### Crystals that contain antimony: Young's modulus, mean nearest-neighbour distance, bulk modulus and Poisson's ratio

This table gives calculated values of the Young's modulus, mean nearest-neighbour distance, bulk modulus and Poisson's ratio for 8 crystals that contain antimony, obtained with PET-MAD-S 1.6 in UPET.

```
crystal           Young's modulus (GPa)  mean nearest-neighbour distance (Å)  bulk modulus (GPa)  Poisson's ratio
LiAg4Sb2 (R-3m)                    23.5                               2.8480                45.3            0.414
CdSiSb2 (P3m1)                     38.3                               2.6280                44.1            0.355
Cu3AgSb4S8 (Pm)                    54.5                               2.3551                40.9            0.278
Al4BiSb3 (Pmm2)                    67.2                               2.6880                49.6            0.274
Al2SbP (P-4m2)                     89.5                               2.4809                62.8            0.262
Sr3SbN (Pm-3m)                     91.5                               2.8033                50.8            0.200
Ga3SbAs2 (I-4m2)                   92.0                               2.5044                58.2            0.236
Nb12Bi3Sb (Fm-3)                  199.9                               2.7312               143.5            0.268
```

There is a general tendency for the bulk modulus to be higher where the Young's modulus is higher. Compare Cu3AgSb4S8 (Young's modulus 54.5 GPa, bulk modulus 40.9 GPa) with LiAg4Sb2 (Young's modulus 23.5 GPa, bulk modulus 45.3 GPa). The Young's modulus is higher for Cu3AgSb4S8, but the bulk modulus is lower, contrary to the tendency. The bulk modulus ranges from 40.9 GPa for Cu3AgSb4S8 to 143.5 GPa for Nb12Bi3Sb.